**Crystals that contain silicon: mean nearest-neighbour distance and minimum direct gap**

All values in the table are calculated results: the mean nearest-neighbour distance and minimum direct gap of 11 crystals that contain silicon, obtained with rev-vdW-DF2 in VASP 6.6.1.

| crystal | structure | mean nearest-neighbour distance (Å) | minimum direct gap (eV) |
|---|---|---|---|
| SiS2 | Ibam | 2.1477 | 2.9 |
| SiPbS2F2 | Pmn2_1 | 2.0351 | 2.2 |
| SiSn2S4 | P2_1/c | 2.3035 | 1.9 |
| WSiGeO6 | P2 | 1.6942 | 2.8 |
| SiO2 | I-42d | 1.6265 | 5.7 |
| SiGe5 | I-4m2 | 2.4474 | 0.2 |
| Si3H | P-3m1 | 1.9312 | 1.4 |
| SiS2 | P2_1/c | 2.1450 | 3.1 |
| Si3Ge | Pm | 2.3704 | 0.6 |
| AlSiSe | R-3m | 2.4205 | 1.5 |
| SiP | P-3m1 | 2.2792 | 1.9 |

In general, the mean nearest-neighbour distance goes down as the minimum direct gap goes up, although not in every case. SiS2 (Ibam) and Si3H depart from this pattern. The minimum direct gap is larger for SiS2 (Ibam) (2.9 eV) than for Si3H (1.4 eV), yet the mean nearest-neighbour distance of SiS2 (Ibam), at 2.1477 Å, is larger than the 1.9312 Å found for Si3H. SiGe5 comes out with the largest mean nearest-neighbour distance in the table, 2.4474 Å, while SiO2 has the smallest, 1.6265 Å.